### Outward shift of the neighbours and defect formation energy of point defects in crystals that contain silicon, as calculated

For 11 point defects in crystals that contain silicon we calculated the outward shift of the neighbours and defect formation energy with PBE in VASP 6.6.1, and the table collects the results.

\begin{tabular}{lrrrr}
\hline
crystal & crystal structure & defect & mean outward shift of neighbours (Å) & defect formation energy (eV) \\
\hline
ZrPtSi & Pnma & Zr vacancy, cell of 23 atoms & -0.031 & 3.77 \\
Si13Ge & R3m & Si vacancy (site 2 of 13), cell of 41 atoms & -0.254 & 3.47 \\
SrSi2 & I4\_1/amd & Sr vacancy, cell of 29 atoms & -0.040 & 3.25 \\
W3MoSi8 & P2/m & W vacancy (site 2 of 2), cell of 23 atoms & -0.060 & 3.05 \\
Ni3RuSi8 & Pm-3m & Ni vacancy, cell of 23 atoms & -0.006 & 2.25 \\
HfTiSi4 & Amm2 & Si vacancy (site 1 of 4), cell of 29 atoms & -0.043 & 0.73 \\
ZrHfCu2Si4 & P4mm & Si-on-Cu antisite, cell of 32 atoms & 0.026 & 0.10 \\
Si11Ge2Sn3 & R3m & Sn-on-Si antisite (site 11 of 11), cell of 48 atoms & 0.173 & 0.01 \\
Si4SnC5 & R3m & C vacancy (site 4 of 5), cell of 29 atoms & -0.027 & -0.01 \\
Li2CdSiGe2 & R3m & Ge-on-Si antisite, cell of 24 atoms & 0.087 & -0.29 \\
Zr2TiPtSi4 & Pm & Pt-on-Si antisite (next to 2 Pt, 3 Si, 1 Ti and 4 Zr), cell of 32 atoms & 0.047 & -0.69 \\
\hline
\end{tabular}

As a rough pattern, crystals with a larger outward shift of the neighbours tend to have a lower defect formation energy, though not every pair follows it. Not every pair fits. For the Zr vacancy in ZrPtSi the outward shift of the neighbours is -0.031 Å and for the W vacancy in W3MoSi8 it is -0.060 Å, so the Zr vacancy in ZrPtSi is ahead there. Its defect formation energy, however, is higher: 3.77 eV for the Zr vacancy in ZrPtSi, 3.05 eV for the W vacancy in W3MoSi8. Comparing the Si-on-Cu antisite in ZrHfCu2Si4 with the C vacancy in Si4SnC5 likewise goes against the trend. With 0.026 Å, the Si-on-Cu antisite in ZrHfCu2Si4 has a larger outward shift of the neighbours than the C vacancy in Si4SnC5 at -0.027 Å, but the Si-on-Cu antisite in ZrHfCu2Si4 ends up with a defect formation energy of 0.10 eV, which is higher than the -0.01 eV we get for the C vacancy in Si4SnC5. The defect formation energy spans from -0.69 eV for the Pt-on-Si antisite in Zr2TiPtSi4 up to 3.77 eV for the Zr vacancy in ZrPtSi.